Calculations with PBEsol in VASP were carried out for 9 crystals that contain platinum. The table lists the resulting formation energy, density of states near the Fermi level and volume per atom.

| crystal | formation energy (eV/atom) | DOS within 0.2 eV of the Fermi level (states/eV per atom) | volume per atom (Å³) |
|---|---|---|---|
| Fe2Ni4PtIr (Pmm2) | −0.068 | 1.02 | 11.8 |
| FeCo2Pt4 (R-3m) | −0.055 | 0.98 | 13.5 |
| SrYPt4C4 (F222) | 0.237 | 0.45 | 14.0 |
| CoPtMo2 (P3m1) | 0.088 | 0.99 | 14.1 |
| TiAl2Pt3 (P-3m1) | −0.953 | 0.54 | 14.8 |
| NbPt6Mo (P-6m2) | −0.472 | 0.59 | 15.2 |
| TiPt3Si3Ge (Pm) | −0.621 | 0.55 | 15.4 |
| ZnPtGe2 (Pnnm) | −0.210 | 0.33 | 17.0 |
| LaPt2SiGe (Pmm2) | −1.079 | 0.53 | 18.4 |

The volume per atom ranged from 11.8 Å³ for Fe2Ni4PtIr to 18.4 Å³ for LaPt2SiGe. A higher formation energy mostly went together with a smaller volume per atom. Against the tendency, ZnPtGe2 shows a higher formation energy than TiAl2Pt3 (−0.210 eV/atom vs. −0.953 eV/atom), while its volume per atom is larger (17.0 Å³ vs. 14.8 Å³). The tendency likewise did not hold for SrYPt4C4 and Fe2Ni4PtIr. The formation energy of SrYPt4C4 was higher at 0.237 eV/atom, compared with −0.068 eV/atom for Fe2Ni4PtIr, while its volume per atom was larger, at 14.0 Å³ compared with 11.8 Å³.